## Films that contain scandium: ionisation energy, band gap and surface energy

The table below lists the ionisation energy, band gap and surface energy of 8 films that contain scandium, and every value in it was calculated with PBEsol in VASP.

| crystal | crystal structure | film | ionisation energy (eV) | band gap (eV) | surface energy (J/m²) |
|---|---|---|---|---|---|
| NaLi2Sc3N3Cl3(010) | Cm | 5.0 Å | 4.915 | 2.118 | 1.022 |
| Sc3InN4(100) | I4/mmm | 9.0 Å | 4.025 | 1.227 | 1.149 |
| Sc2AlIn2N5(010) | Imm2 | 9.1 Å | 4.230 | 1.090 | 0.997 |
| Sc3AlN4(010) | C2/m | 6.2 Å | 3.532 | 0.958 | 2.628 |
| Y2ScAlN4(010) | C2/m | 4.9 Å | 3.292 | 0.553 | 2.449 |
| Sc2AlInN4(010) | Cm | 7.8 Å | 4.063 | 0.500 | 2.420 |
| YSc4N5(110) | I4/m | 10.2 Å | 3.891 | 0.458 | 1.962 |
| YSc2N3(110) | I4/mmm | 4.6 Å | 2.956 | 0.271 | 1.120 |

As a rule of thumb for this table, a higher ionisation energy mostly comes with a larger band gap, even if not every pair of crystals follows it. The comparison of Sc2AlInN4(010) with Sc3AlN4(010) goes against the trend. Although Sc2AlInN4(010) has the higher ionisation energy of the two, 4.063 eV rather than 3.532 eV, its band gap is smaller: 0.500 eV against 0.958 eV. Averaged over the 3 crystals that contain yttrium, the band gap is 0.427 eV. For all the other crystals, the average is 1.179 eV. Of all the crystals listed, NaLi2Sc3N3Cl3(010) has the largest band gap (2.118 eV) and YSc2N3(110) the smallest (0.271 eV).